# Crystals of space group Fm-3m that contain chlorine and their calculated lattice parameter a and band gap

The following table reports calculated lattice parameter a and band gap for 7 crystals of space group Fm-3m that contain chlorine. The calculations were made with PBEsol, and GPAW was used throughout.

| crystal | a (Å) | band gap (eV) |
|---|---|---|
| LuYCl6 | 10.33 | 3.99 |
| K2CuBiCl6 | 10.26 | 0.84 |
| K2CuSbCl6 | 10.14 | 0.53 |
| Rb2GaAuCl6 | 10.07 | 0.00 |
| K2GaAuCl6 | 10.02 | 0.00 |
| K2CuAsCl6 | 9.85 | 0.40 |
| ZrNbCl6 | 9.75 | 0.00 |

A tendency is apparent: the band gap is mostly larger in those crystals where the lattice parameter a is larger. Compare Rb2GaAuCl6 and K2CuAsCl6: the lattice parameter a is larger for Rb2GaAuCl6 (10.07 Å against 9.85 Å), whereas the band gap of Rb2GaAuCl6 is smaller (0.00 eV against 0.40 eV). This does not follow the tendency.